Computed bulk modulus, density and Young's modulus for a set of crystals of space group P-62m

The table below lists the bulk modulus, density and Young's modulus of 13 crystals of space group P-62m, all calculated with PET-OMat-S in UPET. These calculations do not settle whether every crystal listed can be made, and some of them have so far existed only on paper.

```
crystal,bulk modulus (GPa),density (g/cm³),Young's modulus (GPa)
Ba2NaLiBi2,23,5.509,30.02
Ba2NaLiSb2,28,4.406,33.40
LiMg2,28,1.429,36.23
Ba2NaLiAs2,30,4.255,37.20
Y3Te3N,48,5.540,57.65
ThNiPb,92,12.077,81.80
ThCoSn,108,10.672,126.19
PdPtSi,189,12.364,143.15
Hf5TiTe6,102,10.140,158.81
ZrTiSi,128,5.237,178.43
Ta3Nb2WC6,290,11.888,356.12
TaN,308,14.003,450.61
Ta4Nb2C3N3,305,12.092,462.59
```

Of the crystals listed, Ta4Nb2C3N3 has the highest Young's modulus (462.59 GPa), while the lowest Young's modulus belongs to Ba2NaLiBi2 (30.02 GPa). The Young's modulus and the bulk modulus broadly rise together. Where the Young's modulus is higher, the bulk modulus is usually higher too. A counterexample is provided by Hf5TiTe6, whose Young's modulus of 158.81 GPa is higher than the 126.19 GPa of ThCoSn, while its bulk modulus of 102 GPa is lower than that of ThCoSn, which is 108 GPa.